## A table of change in volume per atom and distance to the site's neighbours for point defects in crystals that contain sulfur

We calculated the change in volume per atom and distance to the site's neighbours of 9 point defects in crystals that contain sulfur with SevenNet-l3i5, using SevenNet 0.13.0, and list them in the table.

```
crystal    crystal structure                      defect  change in volume (%)  mean distance to neighbours (Å)
Ge2TeS                    Pm  Li-doped, cell of 32 atoms                  −2.5                             2.41
Cd6SeS5                 P3m1  As-doped, cell of 48 atoms                   0.2                             2.59
CuInS2                 I-42d  Ir-doped, cell of 32 atoms                   0.5                             2.27
Nb2BiSbS4              P-3m1   P-doped, cell of 32 atoms                   0.7                             2.49
MgIn2S4             I4_1/amd  Se-doped, cell of 28 atoms                   0.9                             2.70
ZnS                   P6_3mc  Ag-doped, cell of 36 atoms                   1.2                             2.50
Zn3CdSeS3                R3m  Bi-doped, cell of 32 atoms                   1.7                             2.75
Mg6SeSO4               P-3m1  Br-doped, cell of 48 atoms                   1.7                             2.64
Tl3SbS3                  R3m  Te-doped, cell of 28 atoms                   2.9                             2.84
```

At 2.84 Å, the distance to the site's neighbours of Te-doped Tl3SbS3 is the largest in the table. At the other end stands Ir-doped CuInS2, whose distance to the site's neighbours of 2.27 Å is the smallest. The distance to the site's neighbours and the change in volume per atom largely go together: a larger distance to the site's neighbours usually comes with a larger change in volume per atom. As-doped Cd6SeS5 and P-doped Nb2BiSbS4 provide a counterexample. The distance to the site's neighbours of As-doped Cd6SeS5 is larger (2.59 Å against 2.49 Å), but the change in volume per atom of As-doped Cd6SeS5 is smaller (0.2 % against 0.7 %).